# Calculated effective electron mass, lattice parameter b and density of crystals of space group Amm2 that contain oxygen

We calculated the effective electron mass, lattice parameter b and density of 11 crystals of space group Amm2 that contain oxygen with PBE+U, using SIESTA, and collected the results in the table below.

```
crystal      electron mass (mₑ)   b (Å)  density (g/cm³)
BaSrZr2O6                   0.5  8.3335             5.66
ZrTiPb2O6                   0.3  8.1608             7.71
HfTiPb2O6                   0.3  8.1481             8.88
TiSnPb2O6                   0.5  7.8566             7.51
Zr2HfPb3O9                  0.3  5.9104             8.38
Ba2ZrTiO6                   1.7  5.9057             5.88
Zr2SnPb3O9                  0.4  5.8988             7.94
Ba2TiSnO6                   0.3  5.8757             6.27
Ba3ZrTiSnO9                 0.6  5.8756             6.23
Zr2TiPb3O9                  0.3  5.8286             7.71
MnFeS2O8                    8.1  5.3170             3.49
```

The effective electron mass mostly goes down as the density goes up. Zr2SnPb3O9 and Ba2TiSnO6 go against this. Zr2SnPb3O9 has the higher density (7.94 g/cm³ against 6.27 g/cm³), yet its effective electron mass is larger (0.4 mₑ against 0.3 mₑ). The 6 crystals that contain lead have a mean density of 8.02 g/cm³, the rest one of 5.51 g/cm³.